This table holds calculated values for 10 crystals that contain platinum. It gives their maximum atomic spin moment, degree of spin polarisation near the Fermi level and density of states near the Fermi level. PBEsol in CP2K 2026.2 was used. The crystal structures were relaxed beforehand with a different method, PBE. Mean atomic mass is fixed by the formula. It is not an output of the calculations.

```
crystal       structure  max. spin moment of an atom (μB)  degree of spin polarisation (%)  DOS within 0.2 eV of the Fermi level (states/eV per atom)  mean atomic mass (u)
MnPt3        Cu3Au type                             4.115                               24                                                        0.8                   160
MnFe2Pt3         P4/mmm                             4.010                               38                                                        0.7                   125
MnFe4Co3Pt2          Pm                             3.550                               39                                                        0.6                    85
Fe5Pt3             Cmmm                             2.974                               55                                                        0.9                   108
CoCuPt2           P-6m2                             2.055                               61                                                        1.0                   128
CoPt             P4/mmm                             1.963                               66                                                        1.1                   127
CoCuPt             I4mm                             1.892                               61                                                        0.9                   106
Al2Co2Pt         I4/mmm                             1.406                               61                                                        0.8                    73
Ni3Pt        Cu3Au type                             0.697                               73                                                        1.6                    93
CoPtRu2Si4           Pm                             0.425                               23                                                        0.4                    71
```

The degree of spin polarisation near the Fermi level and the density of states near the Fermi level tend to rise together. A higher degree of spin polarisation near the Fermi level mostly goes with a higher density of states near the Fermi level. Compare MnFe4Co3Pt2 and MnPt3. MnFe4Co3Pt2 has a higher degree of spin polarisation near the Fermi level, 39 % against 24 %. Yet its density of states near the Fermi level is lower, 0.6 states/eV per atom against 0.8 states/eV per atom. The degree of spin polarisation near the Fermi level is highest for Ni3Pt (73 %) and lowest for CoPtRu2Si4 (23 %). Among the crystals, 3 contain manganese. On average, their degree of spin polarisation near the Fermi level is 34 %. The remaining crystals average 57 %.